## Computed defect formation energy and maximum atomic spin moment for point defects in crystals that contain phosphorus

The table lists the defect formation energy and maximum atomic spin moment of 8 point defects in crystals that contain phosphorus. All values were calculated with PBE in ABINIT.

| crystal | crystal structure | defect | defect formation energy (eV) | max. spin moment of an atom (μB) |
|---|---|---|---|---|
| Al5BP6 | Cm | H interstitial, cell of 37 atoms | 0.2 | 0.324 |
| GaAlP2 | P-4m2 | Ga-on-P antisite, cell of 32 atoms | 3.2 | 0.162 |
| Al5GaAs4P2 | Cm | As interstitial, cell of 37 atoms | 3.4 | 0.163 |
| In6P5N | C222 | In vacancy (next to 1 N), cell of 23 atoms | 3.9 | 0.255 |
| B3SbP2 | P3m1 | P vacancy (site 1 of 2), cell of 23 atoms | 3.9 | 0.394 |
| AlP | zinc blende | P vacancy, cell of 31 atoms | 4.4 | 0.035 |
| Al3Ga2InP6 | P31m | Al vacancy, cell of 35 atoms | 4.9 | 0.092 |
| NbPO5 | P4/nmm | P vacancy, cell of 27 atoms | 15.5 | 1.058 |

The P vacancy in NbPO5 has the largest maximum atomic spin moment in the table, at 1.058 μB. The P vacancy in AlP has the smallest maximum atomic spin moment, at 0.035 μB. Sorting by defect formation energy leaves the maximum atomic spin moment scattered without a visible pattern. In the table, 5 crystals contain aluminium. Their mean maximum atomic spin moment is 0.155 μB, compared with 0.569 μB for the rest. We consider neutral defects only. Atoms removed or added are exchanged with the pure elements.